A table of maximum atomic spin moment and outward shift of the neighbours for point defects in crystals that contain germanium

The maximum atomic spin moment and outward shift of the neighbours of 8 point defects in crystals that contain germanium were calculated with r2SCAN in the unnamed code, and the results are collected in the following table.

<table>
<tr><th>crystal</th><th>crystal structure</th><th>defect</th><th>max. spin moment of an atom (μB)</th><th>mean outward shift of neighbours (Å)</th></tr>
<tr><td>TiGeO4</td><td>Cmmm</td><td>Ge vacancy, cell of 23 atoms</td><td>0.945</td><td>0.211</td></tr>
<tr><td>Si3GeO8</td><td>C2</td><td>Si vacancy (site 2 of 2), cell of 23 atoms</td><td>0.763</td><td>−0.221</td></tr>
<tr><td>Si2GeO6</td><td>C2</td><td>Ge vacancy, cell of 35 atoms</td><td>0.689</td><td>0.025</td></tr>
<tr><td>Mg2HfGeO6</td><td>R3</td><td>Ge vacancy, cell of 39 atoms</td><td>0.635</td><td>0.268</td></tr>
<tr><td>Zr3GeO8</td><td>I-42m</td><td>Zr vacancy (8-fold site), cell of 47 atoms</td><td>0.610</td><td>0.146</td></tr>
<tr><td>In2Ge2O7</td><td>Fd-3m</td><td>Ge vacancy, cell of 43 atoms</td><td>0.576</td><td>0.193</td></tr>
<tr><td>TlGeI3</td><td>Cmcm</td><td>Ge-on-I antisite (site 2 of 2), cell of 30 atoms</td><td>0.175</td><td>−0.195</td></tr>
<tr><td>LiGe2N3</td><td>Cmc2_1</td><td>N vacancy (3-fold site), cell of 35 atoms</td><td>0.120</td><td>−0.104</td></tr>
</table>

No clear connection between the outward shift of the neighbours and the maximum atomic spin moment can be read from these values. The maximum atomic spin moment is largest for the Ge vacancy in TiGeO4, at 0.945 μB, and smallest for the N vacancy in LiGe2N3, at 0.120 μB.